# Calculated values of lattice parameter a and formation energy for crystals of space group Pmmm that contain germanium

Using Quantum ESPRESSO with PBEsol, the lattice parameter a and formation energy were calculated for 14 crystals of space group Pmmm that contain germanium, and the table below presents them side by side. The mean atomic mass requires no calculation of the crystal at all, since it follows from the formula.

```
crystal        a (Å)  mean atomic mass (u)  formation energy (eV/atom)
ZrTi2VGe4     3.6710                 66.05                      −0.453
Ge3SnTe4      4.2322                105.88                      −0.122
LiLaGeP2      3.9438                 56.09                      −0.782
ZrNbSiGe      3.7372                 71.21                      −0.473
CsGeI2Br      4.3329                107.85                      −1.066
TiNbSiGe      3.5775                 60.37                      −0.449
ZrTi2NbGe4    3.7252                 71.30                      −0.508
Ti3NbSi2Ge2   3.6061                 54.74                      −0.509
Ti3TaSi2Ge2   3.6105                 65.75                      −0.472
TiVGe2        3.4961                 61.02                      −0.350
SiGe2SnO8     2.9190                 35.00                      −1.893
TiNbGe2       3.6124                 71.51                      −0.424
Si2GeSnO8     2.8677                 31.29                      −2.166
ZrTi2VSi2Ge2  3.6213                 54.92                      −0.484
```

Of all the crystals in the table, CsGeI2Br has the largest lattice parameter a, at 4.3329 Å, whereas Si2GeSnO8 has the smallest lattice parameter a, at 2.8677 Å. On the whole, the lattice parameter a and the mean atomic mass rise together: where the lattice parameter a is larger, the mean atomic mass is mostly higher too, with some exceptions.

Compare LiLaGeP2 with TiNbGe2: LiLaGeP2 has the larger lattice parameter a, 3.9438 Å against 3.6124 Å, while its mean atomic mass of 56.09 u is lower than the 71.51 u of TiNbGe2. Among the crystals in the table, 7 contain silicon. Their mean lattice parameter a is 3.4199 Å, whereas the mean for the others is 3.8591 Å.